This table collects calculated Young's modulus and transverse speed of sound for 14 crystals that contain silicon. The calculations were carried out in VASP with PBE. The mean atomic mass in the table is not a calculated result, as it follows directly from the chemical formula.

```
crystal               mean atomic mass (u)  Young's modulus (GPa)  transverse speed of sound (km/s)
HfTiSiGe (Pmma)                       81.8                   91.4                               2.0
HfSiC2 (P-4m2)                        57.6                  119.8                               2.5
Ni3Si2Ge (Pmmn)                       50.8                  152.2                               2.9
MoSi2 (P6_222)                        50.7                  361.5                               4.9
Si3Ge (P3m1)                          39.2                  142.7                               4.4
Ca2Si (antifluorite)                  36.1                   60.7                               3.6
SiGe2C3 (Cm)                          34.9                  320.1                               5.3
Si7Ge (P-4m2)                         33.7                  148.2                               4.8
ZrSiN2O (P2_1)                        32.7                  101.9                               3.4
TiSi2GeN4O2 (P1)                      26.5                  147.8                               4.3
Mg2Si (antifluorite)                  25.6                  107.7                               4.8
Si3C (P-4m2)                          24.1                  196.6                               5.4
TiSiO4 (Pmma)                         23.3                   73.3                               3.8
Si5C7 (P1)                            18.7                  365.4                               6.8
```

- On the whole, crystals with a higher transverse speed of sound also have a higher Young's modulus, although the pattern is not perfect.
- One exception concerns Mg2Si and Ni3Si2Ge. The transverse speed of sound is higher for Mg2Si (4.8 km/s) than for Ni3Si2Ge (2.9 km/s), while the Young's modulus of Mg2Si, at 107.7 GPa, is lower than that of Ni3Si2Ge, at 152.2 GPa.
- Likewise, TiSiO4 has a higher transverse speed of sound than HfSiC2 (3.8 km/s and 2.5 km/s respectively), but the Young's modulus of TiSiO4 is lower, with 73.3 GPa against 119.8 GPa.
- Looking at the Young's modulus, the two ends of the range are Si5C7 at 365.4 GPa and Ca2Si at 60.7 GPa.
- The mean Young's modulus is 250.5 GPa for the 4 crystals that contain carbon and 138.7 GPa for all the others.